### Effective electron mass and density of crystals that contain nitrogen

For 10 crystals that contain nitrogen, the effective electron mass and density given below were calculated with LDA, using CP2K.

| crystal | structure | electron mass (mₑ) | density (g/cm³) |
|---|---|---|---|
| In2BN3 | P3m1 | 0.09 | 6.483 |
| Ca3Mg3N4 | C2 | 0.17 | 2.812 |
| ScAlIn2N4 | Pm | 0.24 | 5.497 |
| Al3Ga2InN6 | Cm | 0.24 | 5.136 |
| Y2ScGaN4 | C2/m | 0.26 | 5.989 |
| SiGeSnN4 | I2_12_12_1 | 0.29 | 5.716 |
| ZnSnN2 | R-3m | 0.32 | 8.089 |
| B4PN3 | P-43m | 0.35 | 3.389 |
| YSc2In2N5 | R3m | 0.54 | 6.584 |
| CaCN2 | R-3m | 0.59 | 2.403 |

For these crystals, the density and the effective electron mass appear unrelated. In2BN3 and YSc2In2N5 have nearly the same density (6.483 g/cm³ and 6.584 g/cm³) but clearly different values of effective electron mass (0.09 mₑ and 0.54 mₑ). As a rule, LDA slightly underestimates volumes and therefore slightly overestimates densities.